Current results on distance to the site's neighbours and maximum gap near the Fermi level for point defects in crystals that contain indium

I have now computed distance to the site's neighbours and maximum gap near the Fermi level for 11 point defects in crystals that contain indium with r2SCAN, running VASP 6.6.1, and the results are collected in the following table.

```
crystal     crystal structure                             defect  mean distance to neighbours (Å)  max. gap near the Fermi level (eV)
AlIn3N4                    Pm         Si-doped, cell of 32 atoms                             1.81                                 0.6
InF3                     R-3c                             25% Sn                             2.10                                 4.1
Sc4InN5                  R-3m                           8.33% Hf                             2.23                                 0.8
YScInN3                  P3m1         Hf-doped, cell of 24 atoms                             2.26                                 1.4
AlInP2                     Cm                           16.7% Zn                             2.40                                 1.8
In2O3                    Pbcn         Cl-doped, cell of 40 atoms                             2.53                                 1.4
AlIn3As2P2               Pmm2         Si-doped, cell of 32 atoms                             2.55                                 0.9
AlInSbP                   R3m          S-doped, cell of 28 atoms                             2.57                                 0.9
Ga3InAs4                 P3m1         Sb-doped, cell of 48 atoms                             2.62                                 0.3
GaInTe2                     –                    11.1% Ge, sheet                             2.76                                 0.8
In2SeS                      –  Sb-doped, sheet, cell of 36 atoms                             2.85                                 1.7
```

InF3 with 25% Sn comes out with the largest maximum gap near the Fermi level in the table, 4.1 eV, while the smallest maximum gap near the Fermi level, 0.3 eV, belongs to Sb-doped Ga3InAs4. In this table, the distance to the site's neighbours and the maximum gap near the Fermi level show no clear connection.